## Point defects in crystals that contain molybdenum: maximum shift of a host atom and maximum atomic spin moment

Below are rev-vdW-DF2 results for 8 point defects in crystals that contain molybdenum. The calculations were run in VASP and give the maximum shift of a host atom and maximum atomic spin moment of each crystal.

```json
[
  {"crystal": "WMoS4", "crystal structure": "P-6m2", "defect": "Mo-on-S antisite (next to 3 Mo), cell of 24 atoms", "max. shift of a host atom (Å)": 0.066, "max. spin moment of an atom (μB)": 1.7},
  {"crystal": "WMoSe2S2", "crystal structure": "P3m1", "defect": "W-on-Se antisite (next to 3 Mo), cell of 24 atoms", "max. shift of a host atom (Å)": 0.067, "max. spin moment of an atom (μB)": 1.2},
  {"crystal": "W3MoS8", "crystal structure": "Pmm2", "defect": "Mo-on-S antisite (site 3 of 4), cell of 24 atoms", "max. shift of a host atom (Å)": 0.068, "max. spin moment of an atom (μB)": 1.6},
  {"crystal": "MoSeS", "crystal structure": "P-6m2", "defect": "Mo-on-Se antisite, cell of 24 atoms", "max. shift of a host atom (Å)": 0.071, "max. spin moment of an atom (μB)": 1.5},
  {"crystal": "MoS2", "crystal structure": "P6_3/mmc", "defect": "Mo-on-S antisite, cell of 24 atoms", "max. shift of a host atom (Å)": 0.085, "max. spin moment of an atom (μB)": 1.6},
  {"crystal": "WMoSe4", "crystal structure": "P-6m2", "defect": "Mo-on-Se antisite (next to 3 W), cell of 24 atoms", "max. shift of a host atom (Å)": 0.095, "max. spin moment of an atom (μB)": 1.4},
  {"crystal": "WMo3Te8", "crystal structure": "Imm2", "defect": "Mo interstitial, cell of 25 atoms", "max. shift of a host atom (Å)": 0.813, "max. spin moment of an atom (μB)": 0.0},
  {"crystal": "TiMoTe2S2", "crystal structure": "P-6m2", "defect": "S vacancy, cell of 23 atoms", "max. shift of a host atom (Å)": 1.408, "max. spin moment of an atom (μB)": 0.0}
]
```

The maximum shift of a host atom of the S vacancy in TiMoTe2S2 is the largest in this set, at 1.408 Å. At the other end, the Mo-on-S antisite in WMoS4 has a maximum shift of a host atom of 0.066 Å. Crystals with a larger maximum atomic spin moment tend to have a smaller maximum shift of a host atom. The trend is not strict. The trend does not hold for the Mo-on-S antisite in MoS2 and the W-on-Se antisite in WMoSe2S2. The Mo-on-S antisite in MoS2 has a larger maximum atomic spin moment than the W-on-Se antisite in WMoSe2S2 (1.6 μB and 1.2 μB). Its maximum shift of a host atom of 0.085 Å is still larger than the 0.067 Å of the W-on-Se antisite in WMoSe2S2.